**Values of density and volume per atom for crystals that contain oxygen**

Below are 10 crystals that contain oxygen. Their density and volume per atom come from calculations with r2SCAN+rVV10, run in VASP. Unlike the other columns, the mean atomic mass was not computed. It is simply read off from the formula.

```
crystal            density (g/cm³)  mean atomic mass (u)  volume per atom (Å³)
LaTlO2 (P4/nmm)                8.1                  93.8                  19.3
CuO (WC type)                  7.2                  39.8                   9.2
SnO (P4/nmm)                   6.5                  67.4                  17.1
CuO (zinc blende)              6.0                  39.8                  11.1
NiO (zinc blende)              5.7                  37.3                  10.8
TiO (NiAs type)                5.5                  31.9                   9.6
SrO (P6_3/mmc)                 4.3                  51.8                  20.2
Sr2SO (P4/mmm)                 4.1                  55.8                  22.8
TiO2 (CdI2 type)               3.9                  26.6                  11.4
LiH3O2 (P-3m1)                 1.9                   7.0                   6.2
```

The highest density in this set belongs to LaTlO2, and the lowest density belongs to LiH3O2. Their values are 8.1 g/cm³ and 1.9 g/cm³. For most crystals here, the density and the mean atomic mass change in the same direction. A higher density usually comes with a higher mean atomic mass. The tendency does not hold everywhere. Take NiO and Sr2SO. The density of NiO is 5.7 g/cm³ and that of Sr2SO is 4.1 g/cm³, so NiO has the higher density. Even so, the mean atomic mass of NiO is lower than that of Sr2SO, 37.3 u compared with 55.8 u. At first sight it is odd that Sr2SO is less dense than NiO, since its atoms are heavier. The volume per atom explains it. It is 22.8 Å³ for Sr2SO and 10.8 Å³ for NiO. Because density is mass over volume, this difference outweighs the larger mass.